**Minimum direct gap, effective electron mass and effective hole mass of crystals that contain oxygen**

For 10 crystals that contain oxygen we computed the minimum direct gap, effective electron mass and effective hole mass with PW91 in SIESTA, and the results are collected in the table. Before these calculations, the structures had already been relaxed with PBE.

```
crystal      structure  minimum direct gap (eV)  electron mass (mₑ)  hole mass (mₑ)
MgSc6HfO12          C2                     4.03                0.80            2.92
In3BiO6             R3                     2.29                0.93            2.53
CaPtB2O6           R-3                     2.35                2.84            2.32
Li2TaSbO6          R-3                     3.12                0.62            2.31
Si4BiSb3O14       R-3m                     2.42                0.39            2.17
HfSn3O8           Pmmm                     1.14                0.23            1.62
Ca3Zr2HfO9       P-3m1                     3.50                0.59            1.41
HfAl2PbO6         Imm2                     3.38                1.13            1.30
Lu4Ti3O12          R-3                     2.70                1.43            0.94
ZrHfPb2O6         I4mm                     2.64                0.33            0.61
```

In this table the effective electron mass and the minimum direct gap show no clear relation to each other. The minimum direct gap spans the range from 1.14 eV for HfSn3O8 to 4.03 eV for MgSc6HfO12.